The following table covers 15 crystals that contain selenium. It shows their calculated effective hole mass and minimum direct gap, obtained with LDA in FLEUR MaX-R8.1. The atomic positions and cell shapes had already been relaxed with PBE. The present calculations start from those structures. Unlike the other columns, the mean atomic mass was not computed. It is simply read off from the formula. These results come from calculations alone. They do not show that all of the crystals can be made, and some have only ever existed on paper.

```
crystal             hole mass (mₑ)  mean atomic mass (u)  minimum direct gap (eV)
Li4SeS (R-3m)                 0.62                  23.1                    3.370
KAuSeO6 (P312)                3.65                  45.7                    1.425
LiYSeO (P3m1)                 0.58                  47.7                    1.575
MgZnSe2 (P3m1)                0.31                  61.9                    1.312
Ca4SeCI2 (C2/m)               1.95                  63.1                    0.925
Mg3Te2Se (P3m1)               0.43                  67.8                    1.615
Zn4TeSe2S (I-4)               0.20                  72.4                    0.915
Mg2PbSe2S (P-3m1)             0.33                  74.3                    1.373
Mg2Cd2TeSe3 (P3m1)            0.36                  79.7                    0.667
MgCd2TeSe2 (P3m1)             0.21                  89.1                    0.430
Pb3SeS2 (P3m1)                0.60                 127.4                    1.185
MgPb2Te2Se (P-3m1)            0.17                 128.8                    0.654
Pb2SeS (R3m)                  0.59                 131.4                    1.077
CdPbTeSe (P3m1)               0.40                 131.5                    0.978
TlBiTeSe (C2/m)               0.16                 155.0                    0.300
```

The minimum direct gap and the mean atomic mass tend to move in opposite directions. A crystal with a larger minimum direct gap usually has a lower mean atomic mass. The tendency does not hold everywhere. Take Pb3SeS2 and Zn4TeSe2S. The minimum direct gap of Pb3SeS2 is 1.185 eV and that of Zn4TeSe2S is 0.915 eV, so Pb3SeS2 has the larger minimum direct gap. Even so, the mean atomic mass of Pb3SeS2 is higher than that of Zn4TeSe2S, 127.4 u compared with 72.4 u. The same kind of exception appears for Pb2SeS and Mg2Cd2TeSe3. Although Pb2SeS has the larger minimum direct gap of the two (1.077 eV against 0.667 eV), its mean atomic mass of 131.4 u is higher than that of Mg2Cd2TeSe3, which is 79.7 u.